The table lists 7 crystals that contain oxygen. For each, it gives the band gap and orbital moment of the most magnetic element. All values were calculated with PBEsol in the unnamed code.

```
crystal          band gap (eV)  orbital moment of the most magnetic element (μB)
SrMnSeO6 (P312)          0.645                                            −0.021
SrMnSO6 (P312)           0.854                                            −0.020
SrMnWO6 (P312)           1.637                                            −0.024
La2MgMnO6 (R-3)          1.694                                            −0.021
La2MnZnO6 (R-3)          1.770                                            −0.023
CaLa2MnO6 (R-3)          1.811                                            −0.024
La2MnCdO6 (R-3)          1.853                                            −0.027
```

Compare the band gap with the orbital moment of the most magnetic element. Crystals with a larger band gap mostly have a lower orbital moment of the most magnetic element. This is a tendency, not a rule. Not every pair fits. La2MnZnO6 has the larger band gap, 1.770 eV compared with 1.637 eV for SrMnWO6. Its orbital moment of the most magnetic element, −0.023 μB, is higher than the −0.024 μB of SrMnWO6. Group the crystals by whether they contain lanthanum. The 4 that do average −0.024 μB in orbital moment of the most magnetic element. The others average −0.022 μB. The top value of the orbital moment of the most magnetic element belongs to SrMnSO6: −0.020 μB. The bottom value belongs to La2MnCdO6: −0.027 μB.